### Band gaps across crystals of space group C2/m

For 11 crystals of space group C2/m, we calculated the band gaps. The calculations used LDA (VWN) and were carried out in FLEUR. A separate method, PBE+D3(BJ), was used to relax the structures first. No calculation was needed for the mean atomic mass. The chemical formula fixes it.

```
crystal,band gap (eV),mean atomic mass (u)
Se,0.0,78.97
BiSbTe3,0.0,142.71
TaTe2,0.0,145.38
PtSnSe4,0.0,104.95
PtSnTe4,0.0,137.36
Bi2Te3,0.2,160.15
PtSnS4,0.5,73.67
Mo2SeS3,0.6,61.18
Sn3Se2S4,0.7,71.37
CaCdBr4,2.8,78.68
YCl3,4.3,48.81
```

Look down the table, and a pattern appears. A larger band gap generally goes with a lower mean atomic mass. Bi2Te3 and Se break the pattern. The band gap of Bi2Te3, 0.2 eV, is larger than the 0.0 eV of Se. Even so, its mean atomic mass is higher: 160.15 u against 78.97 u. A similar case involves CaCdBr4 and Mo2SeS3. Here CaCdBr4 has the larger band gap of the two, 2.8 eV compared with 0.6 eV. But its mean atomic mass, 78.68 u, is higher than the 61.18 u found for Mo2SeS3. The mean band gap comes to 0.1 eV for the 4 crystals that contain tellurium. It comes to 1.3 eV for all the others.